We look at 7 sodium-doped crystals. The table gives their density of states near the Fermi level and substitution energy. The values were calculated in Quantum ESPRESSO 7.5 with PBEsol.

| crystal | crystal structure | defect | DOS within 0.4 eV of the Fermi level (states/eV per atom) | substitution energy (eV) |
|---|---|---|---|---|
| Ag5Pb2O6 | P-31m | Na-doped, cell of 26 atoms | 0.1 | -2.3 |
| CaCuO2 | P4/mmm | Na-doped, cell of 32 atoms | 0.2 | 3.7 |
| TiN | rock salt | Na-doped, cell of 54 atoms | 0.4 | 3.6 |
| HfTiN | Cmmm | Na-doped, cell of 24 atoms | 0.5 | 3.4 |
| CaLi2 | cubic Laves | Na-doped, cell of 24 atoms | 0.7 | 0.2 |
| SrLi2 | cubic Laves | Na-doped, cell of 48 atoms | 0.8 | 0.0 |
| ZrV2 | I4_1/amd | Na-doped, +2.4% biaxial strain in the (001) plane, cell of 24 atoms | 1.5 | 3.0 |

The substitution energy ranges from -2.3 eV for Na-doped Ag5Pb2O6 to 3.7 eV for Na-doped CaCuO2. Sort the crystals by substitution energy. The density of states near the Fermi level then rises and falls without a clear trend. The defect energies are for neutral defects. Atoms that are added or removed are exchanged with the pure elements.